Calculated band gaps for crystals that contain bismuth

The table lists the band gaps of 10 crystals that contain bismuth, calculated with r2SCAN+D3(BJ) in VASP. These calculations use structures previously relaxed with PBE+D3(BJ). The mean atomic mass column reflects the formula of each crystal, not a computed value.

| crystal | mean atomic mass (u) | band gap (eV) |
|---|---|---|
| LiBiCl4 (C2/m) | 59.62 | 3.212 |
| Bi3SbS4Br4 (Pm) | 99.71 | 2.048 |
| Bi2TeSe2 (R-3m) | 140.70 | 0.805 |
| Bi2Sb2Te3S3 (Cm) | 114.05 | 0.601 |
| Bi3SbTe3Se3 (Pm) | 136.84 | 0.568 |
| Bi4Se5S (Pm) | 126.28 | 0.557 |
| Bi3SbTe6 (Cm) | 151.43 | 0.351 |
| BiSbTe3 (P2/m) | 142.71 | 0.219 |
| BiI (rock salt) | 167.94 | 0.000 |
| GaInBiI (P6_3mc) | 130.11 | 0.000 |

Crystals with a higher mean atomic mass mostly have a smaller band gap. Bi2TeSe2 and Bi4Se5S go the other way. Bi2TeSe2 has the higher mean atomic mass, 140.70 u against 126.28 u, and still its band gap is larger, 0.805 eV against 0.557 eV.